A table of formation energy and electron–phonon coupling constant for crystals of three elements

For 9 crystals of three elements we calculated the formation energy and electron–phonon coupling constant with PBEsol, using the unnamed code, and the results are collected in the table below.

| crystal | formation energy (eV/atom) | electron–phonon coupling λ |
|---|---|---|
| Al4CuW (I4/mmm) | -0.108 | 0.16 |
| Ti6SiGe2 (P-62m) | -0.720 | 0.17 |
| ZrTi2N (Cmmm) | -1.106 | 0.20 |
| B4PN3 (P3m1) | -0.697 | 0.27 |
| Pd6SiGe2 (P-62m) | -0.660 | 0.29 |
| TiVN (P4/nmm) | -1.334 | 0.29 |
| NbNi2Si2 (I4/mmm) | -0.656 | 0.30 |
| Sc2TiN3 (P-3m1) | -2.036 | 0.36 |
| TiVAs (P4/nmm) | -0.466 | 0.60 |

The electron–phonon coupling constant is largest for TiVAs (0.60) and smallest for Al4CuW (0.16). The electron–phonon coupling constant does not follow the formation energy in any evident way here.